The following 14 crystals of space group P1 were calculated with PBE in VASP. The table gives their formation energies. The mean atomic mass is computed from the formula and is not an output of the calculations.

| crystal | formation energy (eV/atom) | mean atomic mass (u) |
|---|---|---|
| Li3VTe4O12 | −1.52 | 39 |
| MnZnO2 | −1.41 | 38 |
| Sc5Ga2InN8 | −1.11 | 37 |
| Ta3Nb3P2N4 | −0.80 | 78 |
| TaNb3As3P | −0.73 | 89 |
| Zn4Si2GeSnN8 | −0.41 | 39 |
| ZnCuPd2Ir4B4 | −0.27 | 96 |
| In7Sb3As3P | −0.17 | 102 |
| In4Sb2AsP | −0.15 | 101 |
| In5AsP3N | −0.10 | 76 |
| Ge2BiSbTe5 | −0.10 | 124 |
| SiGe4SnN8 | −0.06 | 39 |
| TeSe5 | 0.00 | 87 |
| Si10GeSnC8 | 0.22 | 28 |

The data give no clear connection between formation energy and mean atomic mass. The 4 crystals that contain germanium have a mean formation energy of −0.09 eV/atom, against −0.63 eV/atom for the others.